## Table of substitution energy, maximum gap near the Fermi level and maximum atomic spin moment for point defects in crystals that contain germanium

The substitution energy, maximum gap near the Fermi level and maximum atomic spin moment shown here for 6 point defects in crystals that contain germanium are calculated values. SIESTA was used, with PBEsol as the method.

| crystal | crystal structure | defect | substitution energy (eV) | max. gap near the Fermi level (eV) | max. spin moment of an atom (μB) |
|---|---|---|---|---|---|
| Hf2GeO6 | C222 | In-doped, cell of 36 atoms | 3.32 | 4.17 | 0.178 |
| GeSnO4 | Cmmm | P-doped, cell of 24 atoms | 5.47 | 0.21 | 0.660 |
| K2GeF6 | P-3m1 | Al-doped, cell of 54 atoms | −1.09 | 5.85 | 0.154 |
| Si3GeO8 | C2 | Ag-doped, cell of 24 atoms | 11.09 | 2.07 | 0.186 |
| HfGe2N4 | Cc | C-doped, cell of 28 atoms | 2.84 | 0.97 | 0.403 |
| ZrHfGe2O8 | I-4 | Ga-doped, cell of 24 atoms | 1.24 | 3.96 | 0.104 |

In general, the substitution energy is higher where the maximum atomic spin moment is larger. This does not hold for every pair. P-doped GeSnO4 has a larger maximum atomic spin moment than Ag-doped Si3GeO8 (0.660 μB against 0.186 μB), but a lower substitution energy (5.47 eV against 11.09 eV). The highest substitution energy in the table is found for Ag-doped Si3GeO8 (11.09 eV), the lowest for Al-doped K2GeF6 (−1.09 eV). All defects are taken as neutral. Their energies are given for atoms exchanged with the pure elements.